Calculated ionisation energy, mean nearest-neighbour distance and electron affinity of sheets that contain selenium

Below are the ionisation energy, mean nearest-neighbour distance and electron affinity of 7 sheets that contain selenium. All values come from PBEsol calculations run in VASP 6.6.1.

| crystal | ionisation energy (eV) | mean nearest-neighbour distance (Å) | electron affinity (eV) |
|---|---|---|---|
| Zr2Hf2Se5S3 | 5.699 | 2.5787 | 5.192 |
| AlGa3In4Se2S6 | 6.206 | 2.3749 | 4.159 |
| MnBi2Se4 | 5.144 | 2.7674 | 4.589 |
| Hf3SnSe2S6 | 6.064 | 2.5563 | 6.041 |
| BiSb3Se2S4 | 5.853 | 2.6817 | 5.182 |
| GeSnSe2 | 4.380 | 2.6012 | 3.414 |
| In2SeS | 6.174 | 2.5798 | 4.415 |

Where the ionisation energy is higher, the mean nearest-neighbour distance is mostly smaller. MnBi2Se4 and GeSnSe2 go against this tendency. The ionisation energy of MnBi2Se4 is higher (5.144 eV against 4.380 eV), yet its mean nearest-neighbour distance is larger: 2.7674 Å against 2.6012 Å. The largest mean nearest-neighbour distance in the table belongs to MnBi2Se4, at 2.7674 Å, and the smallest to AlGa3In4Se2S6, at 2.3749 Å.